Crystals of space group Pmn2_1 compared by maximum zone-centre phonon frequency without LO shift and formation energy

The table lists the maximum zone-centre phonon frequency without LO shift and formation energy of 14 crystals of space group Pmn2_1, calculated with PBEsol in the unnamed plane-wave code.

\begin{tabular}{lrr}
\hline
crystal & max. phonon at Γ, no LO shift (cm⁻¹) & formation energy (eV/atom) \\
\hline
HfTiB2 & 725 & -0.8047 \\
In2SbAs & 210 & -0.1203 \\
TiWN & 631 & -0.9676 \\
NiSnSb & 245 & -0.2210 \\
NiPdGe & 260 & -0.4023 \\
TiNiGe2 & 319 & -0.3977 \\
HfNiSi2 & 416 & -0.6550 \\
Zr2SiGe & 353 & -0.9588 \\
CuSnSb & 214 & 0.0214 \\
OsTeSe & 267 & -0.1295 \\
FeAsI & 287 & -0.1225 \\
MnFeB2 & 780 & -0.5130 \\
TiZnCu2S4 & 429 & -0.7710 \\
VWC & 740 & -0.3841 \\
\hline
\end{tabular}

As a tendency, the formation energy is lower where the maximum zone-centre phonon frequency without LO shift is higher. Compare VWC and Zr2SiGe: VWC has the higher maximum zone-centre phonon frequency without LO shift (740 cm⁻¹, 353 cm⁻¹), but the higher formation energy (-0.3841 eV/atom, -0.9588 eV/atom). Another exception follows from MnFeB2 and TiWN. Although MnFeB2 has a higher maximum zone-centre phonon frequency without LO shift (780 cm⁻¹, against 631 cm⁻¹ for TiWN), its formation energy is higher: -0.5130 eV/atom against -0.9676 eV/atom. Split the table: 3 crystals contain antimony, with a mean formation energy of -0.1066 eV/atom. The others average -0.5551 eV/atom. The highest formation energy belongs to CuSnSb, at 0.0214 eV/atom, and the lowest formation energy to TiWN, at -0.9676 eV/atom.